Density, mean nearest-neighbour distance and formation energy computed for crystals of space group P2/m

The table below lists the density, mean nearest-neighbour distance and formation energy of 15 crystals of space group P2/m, calculated with PBEsol in GPAW. Note on the columns: the mean atomic mass is obtained from the formula, not from the calculations.

| crystal | density (g/cm³) | mean nearest-neighbour distance (Å) | mean atomic mass (u) | formation energy (eV/atom) |
|---|---|---|---|---|
| SiGe3O8 | 5.691 | 1.8459 | 31.16 | -1.99 |
| TiNbAs2Cl2 | 5.289 | 2.4881 | 60.25 | -0.84 |
| Zn3SeS2 | 5.451 | 2.4066 | 56.54 | -0.50 |
| Pb3TeSe2 | 8.384 | 3.0768 | 151.19 | -0.46 |
| Cd2Sn4Se3S3 | 6.035 | 2.8249 | 86.06 | -0.45 |
| ZnReS4 | 6.348 | 2.2928 | 63.31 | -0.34 |
| Cu3PtSn4 | 9.511 | 2.6188 | 107.57 | -0.21 |
| Al6CoCu4Ru | 5.865 | 2.4761 | 48.01 | -0.21 |
| In4CuAu3 | 11.005 | 2.7150 | 139.22 | -0.18 |
| TaMo5 | 11.676 | 2.7002 | 110.12 | -0.07 |
| Al3CuAg | 5.189 | 2.5393 | 50.47 | -0.06 |
| Ta5Nb | 15.634 | 2.8272 | 166.28 | 0.00 |
| Si3Ge | 3.140 | 2.3606 | 39.22 | 0.02 |
| Ge5Sn | 5.378 | 2.4950 | 80.31 | 0.03 |
| FeCo2Pd | 9.757 | 2.5531 | 70.03 | 0.07 |

The mean nearest-neighbour distance is largest for Pb3TeSe2 and smallest for SiGe3O8, at 3.0768 Å and 1.8459 Å respectively. The mean atomic mass and the mean nearest-neighbour distance tend to rise together: where the mean atomic mass is higher, the mean nearest-neighbour distance is usually larger too. The trend does not hold for every pair. ZnReS4 has the higher mean atomic mass (63.31 u against 48.01 u), yet its mean nearest-neighbour distance is smaller than that of Al6CoCu4Ru (2.2928 Å against 2.4761 Å). The tendency fails for TiNbAs2Cl2 and Al3CuAg too. Although the mean atomic mass of TiNbAs2Cl2, 60.25 u, is higher than that of Al3CuAg, 50.47 u, the mean nearest-neighbour distance of TiNbAs2Cl2, 2.4881 Å, is smaller than that of Al3CuAg, 2.5393 Å. Calculations of this kind do not show whether all of these crystals can be made. Some of them exist only on paper.